Here you find calculated effective electron mass and band gap for 10 crystals that contain caesium. The method is LDA, and the program is Quantum ESPRESSO 7.5. We did not relax the structures with the same method. The relaxation was done before, with PBEsol.

| crystal | structure | electron mass (mₑ) | band gap (eV) |
|---|---|---|---|
| Cs3BrCl2 | P-6m2 | 0.4 | 4.18 |
| CsKHCl | P4mm | 0.8 | 2.58 |
| Cs3I2Br | P4/mmm | 0.3 | 3.60 |
| CsRbICl | P4mm | 0.4 | 3.82 |
| CsNaH2 | R-3m | 0.5 | 1.86 |
| CsSb2Se4 | P-1 | 0.5 | 0.80 |
| CsN3 | P4/mmm | 0.7 | 3.60 |
| CsRbLiInCl6 | F-43m | 0.5 | 2.71 |
| Cs3Sb2Cl9 | P321 | 0.9 | 2.15 |
| CsKCd2Cl6 | Fm-3m | 0.2 | 1.48 |

Cs3Sb2Cl9 has the largest effective electron mass in the table, with 0.9 mₑ. CsKCd2Cl6 has the smallest effective electron mass, with 0.2 mₑ. Plot effective electron mass against band gap for these crystals. The points show no clear pattern.